The table lists the shear modulus, density and formation energy of 6 crystals that contain silicon, calculated with PBE in CP2K. One column is not a calculated result: the mean atomic mass, which is fixed by the formula.

```
crystal,shear modulus (GPa),mean atomic mass (u),density (g/cm³),formation energy (eV/atom)
SiGe4Pb3 (P-43m),23.1,117.5,6.486,0.23
MoSi2 (I4/mmm),182.1,50.7,6.190,-0.44
Si6SnPb (R3m),43.0,61.8,4.230,0.23
SiGe (P6_3mc),56.7,50.4,3.794,0.03
Mg6SiGe2 (Immm),44.0,35.5,2.639,-0.21
Sc3AlSi (Pm-3m),40.0,38.0,2.564,-0.16
```

Of all the crystals listed, MoSi2 has the highest shear modulus (182.1 GPa) and SiGe4Pb3 the lowest (23.1 GPa). In most cases, a crystal with a higher shear modulus has a lower formation energy. Si6SnPb goes against this tendency. Its shear modulus is higher than that of Sc3AlSi (43.0 GPa against 40.0 GPa), yet its formation energy, 0.23 eV/atom, is higher than the -0.16 eV/atom of Sc3AlSi. Usually, calculations with PBE overestimate volumes slightly, and the densities end up slightly too low.